**Calculated change in volume per atom, maximum atomic spin moment, maximum gap near the Fermi level and distance to the site's neighbours of point defects in crystals that contain nitrogen**

This entry records calculated change in volume per atom, maximum atomic spin moment, maximum gap near the Fermi level and distance to the site's neighbours for 9 point defects in crystals that contain nitrogen. All values were obtained with r2SCAN as implemented in VASP.

| crystal | crystal structure | defect | change in volume (%) | max. spin moment of an atom (μB) | max. gap near the Fermi level (eV) | mean distance to neighbours (Å) |
|---|---|---|---|---|---|---|
| TiPN3 | Amm2 | Fe-doped, cell of 30 atoms | -0.73 | 3.10 | 0.4 | 1.9509 |
| Mg3MoN4 | Pmn2_1 | Ga-doped, cell of 32 atoms | -0.30 | 0.24 | 3.1 | 1.9930 |
| Si5SnN8 | Pm | Se-doped, cell of 28 atoms | 0.13 | 0.29 | 0.7 | 2.2968 |
| Si2SnN4 | Cc | C-doped, cell of 28 atoms | 1.09 | 0.40 | 1.6 | 1.8427 |
| Si3Ge3N8 | R3 | C-doped, cell of 28 atoms | 1.25 | 0.38 | 1.6 | 1.8690 |
| Si5GeN8 | Pm | C-doped, cell of 28 atoms | 1.34 | 0.39 | 2.9 | 1.8063 |
| AlN | zinc blende | Cd-doped, cell of 54 atoms | 1.76 | 0.13 | 3.3 | 2.1532 |
| Si2N2O | Cmc2_1 | Sb-doped, cell of 30 atoms | 3.21 | 0.23 | 2.3 | 2.0326 |
| AlBN2 | Pmc2_1 | Pb-doped, cell of 32 atoms | 4.73 | 0.21 | 2.0 | 2.1786 |

In most cases, a crystal with a larger maximum atomic spin moment has a smaller change in volume per atom. The tendency does not hold for C-doped Si5GeN8 and Ga-doped Mg3MoN4. Although the maximum atomic spin moment of C-doped Si5GeN8 is larger (0.39 μB, compared with 0.24 μB), its change in volume per atom of 1.34 % is larger than the -0.30 % of Ga-doped Mg3MoN4. The largest change in volume per atom in the table belongs to Pb-doped AlBN2, at 4.73 %. The smallest belongs to Fe-doped TiPN3, at -0.73 %.